Calculated volume per atom and net spin moment per atom of crystals that contain indium

What follows is a table of volume per atom and net spin moment per atom for 15 crystals that contain indium, computed with VASP at the PBE level. No calculation is needed for the mean atomic mass, which is obtained from the composition given by the formula.

```
crystal	structure	volume per atom (Å³)	net moment per atom (μB)	mean atomic mass (u)
Al3In2CuO8	Cm	11.4	0.007	35.87
InFeO3	P6_3/mmc	12.2	0.904	43.73
Mn6AlIn	Pm-3	12.5	0.476	58.93
InCo2Ni	I4/mmm	13.2	0.807	72.84
Cr5In4Co10Bi	R-3m	13.6	0.878	75.88
V6AlIn	Pm-3	14.7	0.284	55.93
In2CoNi	P4/mmm	15.6	0.232	86.82
NbV3In2B	Fd-3m	15.8	0.000	69.45
Hf3Cr2Ga5In	Pmmn	17.0	0.036	100.26
Ti11Cr2In3	Pmm2	17.4	0.093	60.94
Mg8InNi3	P-3c1	18.3	0.000	40.44
LuIn4Ni2	Pnma	19.8	0.000	107.38
LaIn6Co2Ni	Pmmn	20.6	0.209	100.44
Li2InFeSe4	I-4m2	20.9	0.000	62.55
SrIn4Ni	Cmcm	24.2	0.000	100.93
```

Averaged over the 4 crystals that contain cobalt, the net spin moment per atom is 0.531 μB. For the remaining crystals the mean is 0.164 μB. In general, the net spin moment per atom runs against the volume per atom: where the volume per atom is larger, the net spin moment per atom is usually smaller.

Set against Al3In2CuO8, V6AlIn breaks the pattern: with 14.7 Å³ its volume per atom is larger than the 11.4 Å³ of Al3In2CuO8, but with 0.284 μB its net spin moment per atom is larger than the 0.007 μB of Al3In2CuO8. In addition, the data set shows LaIn6Co2Ni with a larger volume per atom than NbV3In2B (20.6 Å³ and 15.8 Å³, respectively), and LaIn6Co2Ni still ends up with a larger net spin moment per atom, 0.209 μB as opposed to 0.000 μB.

The calculations say nothing about whether each of these crystals can be made, and a number of them exist only on paper.